With PBE in SIESTA, the band gap and ionisation energy were calculated for 12 films that contain scandium. The results are listed in the table. For the structures, an earlier relaxation with PBEsol was used.

| crystal | crystal structure | film | band gap (eV) | ionisation energy (eV) |
|---|---|---|---|---|
| YScAlN3(11-20) | P3m1 | 6.4 Å | 1.4 | 3.14 |
| YSc2In3N6(100) | – | 10 Å, Y at the surface | 0.3 | 3.22 |
| Sc4AlN5(110) | I4/mmm | 8.8 Å | 0.4 | 3.36 |
| Y2ScInN4(010) | C2/m | 6.7 Å | 0.9 | 3.36 |
| YSc2InN4(100) | I-4m2 | 6.9 Å | 0.9 | 3.44 |
| Sc3Ga2N5(110) | I4/mmm | 8.8 Å | 0.7 | 3.68 |
| Sc2InN3(010) | Immm | 4.5 Å | 1.5 | 3.89 |
| ScAlN2(11-20) | P3m1 | 6.7 Å | 2.4 | 4.20 |
| ScTlSe2(11-20) | R-3m | 7.8 Å | 1.4 | 4.61 |
| LaScO3(100) | Pnma | 8.6 Å | 3.8 | 5.53 |
| ScZnAlO4(11-20) | R3m | 8.0 Å | 3.2 | 5.83 |
| Sc2O3(0001) | R-3c | 9.4 Å | 4.1 | 8.01 |

- Of all entries, the band gap of Sc2O3(0001) is largest (4.1 eV). That of YSc2In3N6(100) is smallest (0.3 eV).
- When the crystals are compared, a higher ionisation energy is usually matched by a larger band gap.
- One exception is Sc3Ga2N5(110) compared with YScAlN3(11-20): Sc3Ga2N5(110) has the higher ionisation energy of the two (3.68 eV against 3.14 eV), yet its band gap is smaller (0.7 eV against 1.4 eV).
- A mean band gap of 3.7 eV is obtained for the 3 crystals that contain oxygen. The remaining crystals give 1.1 eV.